Calculated elastic constant C12, mean nearest-neighbour distance and shear modulus of crystals of space group P3m1

The table collects the calculated elastic constant C12, mean nearest-neighbour distance and shear modulus of 17 crystals of space group P3m1, obtained with LDA as implemented in Quantum ESPRESSO 7.5.

<table>
<tr><th>crystal</th><th>C12 (GPa)</th><th>mean nearest-neighbour distance (Å)</th><th>shear modulus (GPa)</th></tr>
<tr><td>ZrSeS</td><td>27</td><td>2.5724</td><td>28</td></tr>
<tr><td>HfSeS</td><td>27</td><td>2.5513</td><td>29</td></tr>
<tr><td>MgCd2Te2Se</td><td>37</td><td>2.6862</td><td>15</td></tr>
<tr><td>ZnCd2Te2Se</td><td>38</td><td>2.6354</td><td>16</td></tr>
<tr><td>Al4Sb3As</td><td>41</td><td>2.5643</td><td>31</td></tr>
<tr><td>Zn2TeSe</td><td>47</td><td>2.4601</td><td>27</td></tr>
<tr><td>SiGe</td><td>48</td><td>2.3674</td><td>59</td></tr>
<tr><td>Hg2SeS</td><td>54</td><td>2.5480</td><td>15</td></tr>
<tr><td>B6Sb5P</td><td>55</td><td>2.1634</td><td>95</td></tr>
<tr><td>LiBS2</td><td>69</td><td>1.9457</td><td>23</td></tr>
<tr><td>Al3P2N</td><td>70</td><td>2.1158</td><td>50</td></tr>
<tr><td>YGaN2</td><td>97</td><td>1.9997</td><td>38</td></tr>
<tr><td>YScInN3</td><td>121</td><td>2.2845</td><td>111</td></tr>
<tr><td>TiSiC2</td><td>122</td><td>1.8984</td><td>78</td></tr>
<tr><td>YScAlN3</td><td>139</td><td>2.1919</td><td>130</td></tr>
<tr><td>YScGaN3</td><td>148</td><td>2.2186</td><td>88</td></tr>
<tr><td>InB2N3</td><td>168</td><td>1.6056</td><td>122</td></tr>
</table>

No steady rise or fall in the elastic constant C12 is observed when a single element is replaced by its heavier group homologues (YScAlN3 139 GPa, YScGaN3 148 GPa, YScInN3 121 GPa). Across the table, a larger mean nearest-neighbour distance mostly coincides with a lower elastic constant C12. One deviation is seen for YScGaN3 compared with LiBS2: the mean nearest-neighbour distance is larger for YScGaN3 (2.2186 Å) than for LiBS2 (1.9457 Å), whereas the elastic constant C12 of YScGaN3 (148 GPa) is higher than that of LiBS2 (69 GPa). Likewise, the mean nearest-neighbour distance of YScInN3 is larger than that of B6Sb5P (2.2845 Å compared with 2.1634 Å), whereas its elastic constant C12 is higher (121 GPa against 55 GPa). The 6 crystals that contain nitrogen have a mean elastic constant C12 of 124 GPa, compared with 51 GPa for the remaining crystals.